The density of states near the Fermi level and maximum atomic spin moment given here for 6 films that contain bismuth are calculated values (PBE, GPAW).

\begin{tabular}{lrrrr}
\hline
crystal & crystal structure & film & DOS within 0.2 eV of the Fermi level (states/eV per atom) & max. spin moment of an atom (μB) \\
\hline
CaMnBi2(100) & P4/nmm & 9.1 Å & 0.653 & 3.29 \\
Fe2CuAuBi2(001) & – & 8 Å, Bi at the surface & 1.042 & 2.64 \\
Mn3Bi2As(10-10) & – & 11 Å, As at the surface & 0.471 & 3.54 \\
Mn2BiSb(11-20) & P-6m2 & 4.2 Å & 0.699 & 3.34 \\
MnBi(10-10) & – & 11 Å, Bi at the surface & 0.512 & 3.55 \\
Nb3Mn3Bi2As4(10-10) & – & 9 Å, Bi at the surface & 0.762 & 3.36 \\
\hline
\end{tabular}

For most pairs of crystals in the table, the one with the larger maximum atomic spin moment has the lower density of states near the Fermi level. An exception is Nb3Mn3Bi2As4(10-10): its maximum atomic spin moment is larger than that of CaMnBi2(100) (3.36 μB against 3.29 μB), yet its density of states near the Fermi level is higher (0.762 states/eV per atom against 0.653 states/eV per atom). The density of states near the Fermi level ranges from 0.471 states/eV per atom for Mn3Bi2As(10-10) to 1.042 states/eV per atom for Fe2CuAuBi2(001).